# Crystals of space group Imm2 that contain fluorine: calculated volume per atom, net spin moment per atom, lattice parameter c and lattice parameter b

We collect here the volume per atom, net spin moment per atom, lattice parameter c and lattice parameter b of 9 crystals of space group Imm2 that contain fluorine. Each value was computed with PBE+U using VASP 6.6.1.

```
crystal    volume per atom (Å³)  net moment per atom (μB)  c (Å)  b (Å)
Mn4O3F5                    12.1                     1.417   6.43   7.21
Li2Fe2F7                   12.9                     0.091   6.97  10.92
Li2CrFeF7                  12.8                     0.091   6.98  10.80
Li2MnFeF7                  13.2                     0.000   7.00  10.85
Na2Fe2F7                   13.6                     0.091   7.67  10.67
KNaFe2F7                   14.3                     0.091   7.72  11.00
Na2Mn2F7                   13.9                     0.818   7.77  10.66
NaMn2TlF7                  15.2                     0.818   7.95  11.06
In2FeNiF7                  15.7                     0.273   8.42  10.66
```

Of the crystals listed, In2FeNiF7 has the largest lattice parameter c, at 8.42 Å. The smallest lattice parameter c belongs to Mn4O3F5, at 6.43 Å. Where the volume per atom is larger, the lattice parameter c is usually larger as well. Li2Fe2F7 runs against this tendency when compared with Li2CrFeF7. Its volume per atom is larger, with 12.9 Å³ as opposed to 12.8 Å³. Its lattice parameter c, however, is smaller, with 6.97 Å as opposed to 6.98 Å. The 3 crystals that contain lithium have a mean lattice parameter c of 6.98 Å. The remaining crystals average 7.66 Å.